# The work function and density of states near the Fermi level of films that contain molybdenum

Below are calculated values for 7 films that contain molybdenum. The table gives the work function and density of states near the Fermi level, computed with LDA in VASP 6.6.1. The crystal structures were relaxed beforehand with another method, PBEsol.

<table>
<tr><th>crystal</th><th>crystal structure</th><th>film</th><th>work function (eV)</th><th>DOS within 0.2 eV of the Fermi level (states/eV per atom)</th></tr>
<tr><td>MoCS(010)</td><td>Cmc2_1</td><td>20.2 Å</td><td>5.08</td><td>0.414</td></tr>
<tr><td>Mo5P2C3(11-20)</td><td>–</td><td>7 Å, P at the surface</td><td>4.77</td><td>0.565</td></tr>
<tr><td>MoN(11-20)</td><td>WC type</td><td>8.5 Å</td><td>4.64</td><td>0.618</td></tr>
<tr><td>WMo2(010)</td><td>Fmmm</td><td>6.7 Å</td><td>5.04</td><td>0.903</td></tr>
<tr><td>CrMo(010)</td><td>–</td><td>11 Å, Cr at the surface</td><td>4.84</td><td>0.978</td></tr>
<tr><td>RuMo(11-20)</td><td>WC type</td><td>4.1 Å</td><td>4.41</td><td>1.352</td></tr>
<tr><td>NbMo2(100)</td><td>Fmmm</td><td>4.8 Å</td><td>4.19</td><td>1.457</td></tr>
</table>

The density of states near the Fermi level is highest for NbMo2(100) (1.457 states/eV per atom) and lowest for MoCS(010) (0.414 states/eV per atom). In general, a larger work function goes with a lower density of states near the Fermi level. Compare WMo2(010) with Mo5P2C3(11-20). The work function is 5.04 eV for WMo2(010) and 4.77 eV for Mo5P2C3(11-20). The density of states near the Fermi level is 0.903 states/eV per atom for WMo2(010) and 0.565 states/eV per atom for Mo5P2C3(11-20), so it is higher for the crystal with the larger work function. Likewise, CrMo(010) and MoN(11-20) run against the tendency. For CrMo(010), the work function is 4.84 eV and the density of states near the Fermi level is 0.978 states/eV per atom. For MoN(11-20), the values are 4.64 eV and 0.618 states/eV per atom. So CrMo(010) has the larger work function but the higher density of states near the Fermi level.